Here are 11 films that contain indium. The columns show electron affinity, mean nearest-neighbour distance and minimum direct gap. These are calculated values. The method is PBEsol, and the program is the unnamed code.

| crystal | crystal structure | film | electron affinity (eV) | mean nearest-neighbour distance (Å) | minimum direct gap (eV) |
|---|---|---|---|---|---|
| In2CuAsSe2(100) | I-4m2 | 8.4 Å | 4.5 | 2.4920 | 0.32 |
| In2GeTe(110) | I-42d | 6.8 Å | 4.3 | 2.7021 | 0.50 |
| GaIn2Sb3(11-20) | P3m1 | 9.0 Å | 3.9 | 2.7274 | 0.84 |
| AlGaInSb3(100) | Imm2 | 4.4 Å | 4.0 | 2.6478 | 0.91 |
| InCdAgSe3(010) | Cm | 10.7 Å | 4.6 | 2.5677 | 0.91 |
| In5As4P(100) | I-4 | 9.6 Å | 4.0 | 2.6038 | 1.02 |
| Sc2AlInN4(010) | Cm | 4.7 Å | 3.3 | 1.9908 | 1.05 |
| ScGa2InN4(11-20) | P3m1 | 5.0 Å | 3.8 | 1.9467 | 1.05 |
| GaIn2P3(11-20) | P3m1 | 10.1 Å | 4.2 | 2.4318 | 1.30 |
| Al3InN4(11-20) | P3m1 | 6.4 Å | 4.0 | 1.8603 | 1.52 |
| Ga5InP6(010) | Cm | 11.7 Å | 4.4 | 2.3525 | 1.59 |

A larger minimum direct gap mostly goes with a smaller mean nearest-neighbour distance. The link is not strict. AlGaInSb3(100) and In2CuAsSe2(100) break this trend. AlGaInSb3(100) has the larger minimum direct gap of the two, 0.91 eV against 0.32 eV. Yet its mean nearest-neighbour distance is larger: 2.6478 Å against 2.4920 Å. Split the table into two groups. The 3 crystals that contain phosphorus have a mean minimum direct gap of 1.30 eV. The rest average 0.89 eV.